Listed below are 14 selenium-doped crystals together with their substitution energy and gap between filled and empty levels, as calculated with r2SCAN in VASP.

```
crystal	crystal structure	defect	substitution energy (eV)	gap between filled and empty levels (eV)
AlIn3BiAs3	Amm2	Se-doped, cell of 32 atoms	-1.392	0.0
CaZn2P2	P-3m1	Se-doped, cell of 30 atoms	0.261	0.0
LiNbO3	R3c	Se-doped, cell of 40 atoms	7.746	0.0
Ca3AsCl3	Pm-3m	Se-doped, cell of 28 atoms	2.475	0.0
Ga2PN	Cm	Se-doped, cell of 32 atoms	0.627	0.0
Al3GaIn2N6	P3m1	Se-doped, cell of 36 atoms	2.425	0.0
SiC	wurtzite	Se-doped, cell of 36 atoms	6.606	0.2
Cu2HgSiTe4	I-42m	Se-doped, cell of 32 atoms	-0.289	0.2
HgCdTe2	P-4m2	Se-doped, cell of 32 atoms	-0.168	0.2
Sc2S3	Fddd	Se-doped, cell of 40 atoms	0.439	1.4
LaCuSO	P4/nmm	Se-doped, cell of 32 atoms	0.213	2.0
Rb2Te	antifluorite	Se-doped, cell of 24 atoms	-0.086	2.2
PbTiO3	P4mm	Se-doped, cell of 40 atoms	8.488	2.5
SiO2	C2/c	Se-doped, cell of 24 atoms	9.047	4.2
```

Of the crystals in the table, Se-doped SiO2 has the highest substitution energy, at 9.047 eV, and Se-doped AlIn3BiAs3 the lowest, at -1.392 eV. The substitution energy does not follow the gap between filled and empty levels in any recognisable way across this set. If we separate out the 4 crystals that contain oxygen, their mean substitution energy comes to 6.373 eV, while the rest average 1.090 eV.

We treat the defects as neutral, and take the pure elements as the source and sink of the exchanged atoms.